Calculated shear modulus, formation energy and longitudinal speed of sound of crystals that contain phosphorus

The table below lists the shear modulus, formation energy and longitudinal speed of sound of 13 crystals that contain phosphorus, as calculated with PET-OMAD-S in UPET 0.3.1.

| crystal | structure | shear modulus (GPa) | formation energy (eV/atom) | longitudinal speed of sound (km/s) |
|---|---|---|---|---|
| Y4As3P | Pm-3m | 49.42 | −1.611 | 5.26 |
| Sr2PI | R-3m | 18.10 | −1.506 | 3.58 |
| CaPd2P2 | I4/mmm | 51.74 | −0.924 | 5.42 |
| TaNb3BiAsP2 | Pmm2 | 62.98 | −0.579 | 5.07 |
| AlGaPN | P222_1 | 63.51 | −0.530 | 7.20 |
| Li4Zn4As3P | P-43m | 44.05 | −0.514 | 5.12 |
| K2AgP | Cmcm | 13.30 | −0.339 | 3.53 |
| GaP | P4_2/mnm | 34.80 | −0.321 | 5.51 |
| AlBP2 | P-4m2 | 60.91 | −0.259 | 8.54 |
| In2AsP | Ima2 | 28.16 | −0.195 | 4.31 |
| Ag6AsPS8 | Pm | 15.09 | −0.137 | 3.83 |
| Cd2Sn2AsP3 | Pc | 26.55 | −0.061 | 4.31 |
| Cd4Ge4As3P5 | Cm | 18.08 | 0.036 | 4.14 |

Among the crystals listed, AlBP2 has the highest longitudinal speed of sound, at 8.54 km/s, and K2AgP the lowest, at 3.53 km/s. A tendency can be seen for the shear modulus to be higher in those crystals whose longitudinal speed of sound is higher. One departure from this pattern concerns GaP and TaNb3BiAsP2. The longitudinal speed of sound of GaP is higher (5.51 km/s against 5.07 km/s), while its shear modulus is lower (34.80 GPa against 62.98 GPa).